Density, shear modulus and minimum optical phonon frequency for a set of crystals of space group Cm

Each row gives the calculated density, shear modulus and minimum optical phonon frequency of one of 9 crystals of space group Cm (PET-OMat-S, UPET).

```
crystal      density (g/cm³)  shear modulus (GPa)  min. optical phonon at Γ (cm⁻¹)
Mo3Si5Ge                 6.7                  155                           148.49
Ta5VC2N4                12.5                  168                           130.27
Co3Rh2Ir                12.5                  101                            99.12
Ga6AsN5                  5.8                   75                            72.86
Al5GaInAs7               4.1                   37                            50.06
Al2In3As2P3              4.2                   34                            49.56
Na5Sb5P6H2               3.5                   12                            44.33
AlIn6As5N2               5.5                   30                            40.16
AlIn6Sb7                 5.2                   19                            32.04
```

Averaged over the 4 crystals that contain indium, the density is 4.8 g/cm³, against 8.2 g/cm³ for the remainder. Broadly, density and shear modulus rise together, so a higher density usually means a higher shear modulus. AlIn6As5N2 goes against this: its density is higher than that of Al5GaInAs7 (5.5 g/cm³ against 4.1 g/cm³), yet its shear modulus is lower (30 GPa against 37 GPa).